**Computed band gap, formation energy and lattice parameter a for a set of crystals of space group I-42m that contain arsenic**

The following table reports calculated band gap, formation energy and lattice parameter a for 9 crystals of space group I-42m that contain arsenic. The calculations were made with r2SCAN, and the unnamed code was used throughout.

| crystal | band gap (eV) | formation energy (eV/atom) | a (Å) |
|---|---|---|---|
| BeAl2SiAs4 | 1.5 | -0.4402 | 5.50 |
| ZnGa2SiAs4 | 1.3 | -0.3701 | 5.64 |
| Na4Zn3HgAs4 | 0.4 | -0.4583 | 5.96 |
| Ga4SbAsP2 | 1.0 | -0.3898 | 5.67 |
| Th4AsP3Te4 | 0.0 | -1.3469 | 6.07 |
| KNa2AsO4 | 4.4 | -1.8869 | 5.73 |
| ZnAl2SiAs4 | 1.6 | -0.4521 | 5.65 |
| In2SbAs | 0.0 | -0.3009 | 6.34 |
| Na4ZnHg3As4 | 0.0 | -0.3152 | 6.20 |

Crystals with a larger lattice parameter a tend, on the whole, to have a smaller band gap. The tendency does not hold for KNa2AsO4 and ZnGa2SiAs4. With a lattice parameter a of 5.73 Å, KNa2AsO4 lies above ZnGa2SiAs4 at 5.64 Å, yet the band gap of KNa2AsO4 is larger, with 4.4 eV against 1.3 eV. Taking separately the 3 crystals that contain silicon, one obtains a mean lattice parameter a of 5.60 Å. The remaining crystals give 6.00 Å. At the upper end of the range in lattice parameter a stands In2SbAs, with 6.34 Å. At the lower end stands BeAl2SiAs4, with 5.50 Å.